**Computed minimum optical phonon frequency and elastic constant C11 for crystals of three elements**

Using VASP with PBEsol, I obtained the minimum optical phonon frequency and elastic constant C11 of 14 crystals of three elements, listed in the table below.

```
crystal,structure,min. optical phonon at Γ (cm⁻¹),C11 (GPa)
SrAlSn,P-6m2,-27,103.36
TlSbTe2,R-3m,52,71.92
BaAuP,P6_3/mmc,57,133.52
AlB2Sb3,I-4m2,59,161.39
ZnCuO2,P3m1,81,193.61
Na2HgO2,I4/mmm,104,76.12
HfNbN2,P4/mmm,114,520.58
LaOs2Si2,I4/mmm,119,266.76
TaAlNi2,Heusler,128,252.26
CoCuSn2,P-3m1,137,162.29
AlNiAg2,F-43m,138,139.74
Si7SnC8,F-43m,161,356.20
AlGaNi2,Heusler,161,208.37
ScAlN2,P-4m2,269,295.29
```

I obtain the highest minimum optical phonon frequency for ScAlN2, with 269 cm⁻¹, and the lowest for SrAlSn, with -27 cm⁻¹. There is a general tendency for the minimum optical phonon frequency to be higher when the elastic constant C11 is higher. This does not hold for HfNbN2 and AlGaNi2. Although the elastic constant C11 of HfNbN2 is higher (520.58 GPa compared with 208.37 GPa), its minimum optical phonon frequency of 114 cm⁻¹ is lower than the 161 cm⁻¹ of AlGaNi2. Following common practice, I report imaginary phonon frequencies as negative numbers in the table. Any such value indicates that the structure is not stable in this form.